Table of distance to the site's neighbours and change in volume per atom for point defects in crystals that contain indium

UPET was used to calculate distance to the site's neighbours and change in volume per atom at the PET-OMat-S level for 18 point defects in crystals that contain indium, and the table reports the values obtained.

```
crystal	crystal structure	defect	mean distance to neighbours (Å)	change in volume (%)
Ga3InN4	P3m1	P-doped, cell of 32 atoms	2.3126	3.8
InAs	zinc blende	12.5% Pb	2.7890	2.4
InN	wurtzite	4.17% Mn	2.0035	-1.0
LiIn2Cu3	P-3m1	5.56% Ag	2.7189	1.3
InPd3	I4/mmm	Sn-doped, cell of 32 atoms	2.8549	0.0
ScAlIn3N5	R3m	O-doped, cell of 30 atoms	2.2118	0.8
GaInP2	R3m	Cd-doped, −1% biaxial strain in the (0001) plane, cell of 32 atoms	2.5226	0.1
In3BAs4	Pm	16.7% Fe	2.4804	-5.1
Al2GaIn3P6	P3m1	4.17% Sn	2.7441	1.3
Al2GaInO6	Cm	Ge-doped, cell of 30 atoms	2.0065	1.4
LiInTl2F6	Fm-3m	Ge-doped, cell of 40 atoms	1.8508	-0.1
Sc3In2N5	C2/m	O-doped, cell of 30 atoms	2.3607	0.1
Al2Ga3InP6	P3m1	11.1% Si	2.3107	-0.5
InAlN2	P3m1	12.5% C	2.0799	1.2
GaIn3O6	R3	16.7% Ce	2.3510	4.0
Y3Al2InN6	P31m	8.33% O	2.2070	-0.2
In2Pd2Bi	P3m1	8.33% Pb	2.9433	1.0
In3AsN2	P6_3mc	16.7% Si	2.5763	-0.7
```

From these data, no systematic connection between change in volume per atom and distance to the site's neighbours can be stated.